For 13 crystals that contain nitrogen, the table gives the band gaps as calculated with B3LYP. The calculations were run in the unnamed plane-wave code. Before these calculations, the structures had been relaxed with a different method, PBE. The mean atomic mass in the table is not a result of the calculations. It follows directly from the chemical formula.

```
crystal       structure  band gap (eV)  mean atomic mass (u)
AlN           NiAs type            6.7                 20.49
SiGeN2O              Cc            5.4                 28.95
Ge2N2O             Imm2            4.2                 37.85
Y2Sc3InN6            Pm            2.6                 42.63
ScInN2             R-3m            2.5                 46.95
Y2Sc2AlIn3N8         P2            2.5                 46.95
SiGe3Sn4N8           P1            2.5                 52.05
Y2ScIn3N6            Pm            2.1                 54.27
Sc4AlInN6          Cmmm            2.0                 33.81
YIn2N3             Cmcm            1.8                 60.09
Y2Sc3AlN6          C2/m            1.7                 35.31
AlIn5N6            Pmm2            1.2                 57.09
InN            wurtzite            0.9                 64.41
```

The two ends of the band gap column are AlN, whose value of 6.7 eV is the largest, and InN, whose value of 0.9 eV is the smallest. As a general tendency, the mean atomic mass and the band gap move in opposite directions: crystals whose mean atomic mass is higher usually have a smaller band gap. This does not hold for SiGe3Sn4N8 and Y2Sc3AlN6. Although SiGe3Sn4N8 has the higher mean atomic mass of the two (52.05 u against 35.31 u), its band gap is larger, at 2.5 eV against 1.7 eV. Y2Sc3InN6 and Sc4AlInN6 also depart from the tendency: the mean atomic mass is higher for Y2Sc3InN6 (42.63 u) than for Sc4AlInN6 (33.81 u), whereas the band gap is larger for Y2Sc3InN6 (2.6 eV) than for Sc4AlInN6 (2.0 eV).